## Crystals that contain zinc: calculated minimum direct gaps

For 18 crystals that contain zinc, the minimum direct gaps were calculated with HSE06 using VASP, and the results are given below. The crystal structures were relaxed beforehand with a different method, PBE. Unlike the other columns, the mean atomic mass comes directly from the formula, not from the calculations.

```
crystal     structure  minimum direct gap (eV)  mean atomic mass (u)
HgZnTe2          P3m1                      0.6                   130
ZnTe           P6_422                      1.1                    96
ZnCdSe2          P3m1                      1.6                    84
TiZnTl2S4        C2/m                      1.1                    81
Cu2ZnSnSe4      I-42m                      0.5                    78
MgZn3Se4         P3m1                      2.5                    67
Zn4TeSeS2        P3m1                      1.3                    67
ZnWO4            P2/c                      4.3                    52
ZnGaS2Cl         P2/m                      1.9                    47
InGaZnO4          R3m                      2.8                    45
ZrZnO3            R3c                      5.3                    41
Mg2ZnCdO4          Cm                      2.7                    36
MgZn2O3          P3m1                      2.8                    34
VZn4AlO8         P2/m                      1.8                    33
MgZnO2           R-3m                      4.5                    30
ZnSiN2           P3m1                      1.8                    30
Na2ZnO2        P2_1/c                      2.9                    29
Mg5ZnO6          P2/m                      5.4                    24
```

- Most crystals with a higher mean atomic mass show a smaller minimum direct gap, although the pattern is not strict.
- ZnWO4 has a higher mean atomic mass than ZnSiN2 (52 u against 30 u), yet its minimum direct gap is larger: 4.3 eV against 1.8 eV.
- Another counterexample is found in InGaZnO4 and VZn4AlO8. With 45 u, InGaZnO4 has a higher mean atomic mass than VZn4AlO8 with 33 u, while its minimum direct gap (2.8 eV) is larger than that of VZn4AlO8 (1.8 eV).
- The 9 crystals that contain oxygen have a mean minimum direct gap of 3.6 eV, the others a mean of 1.4 eV.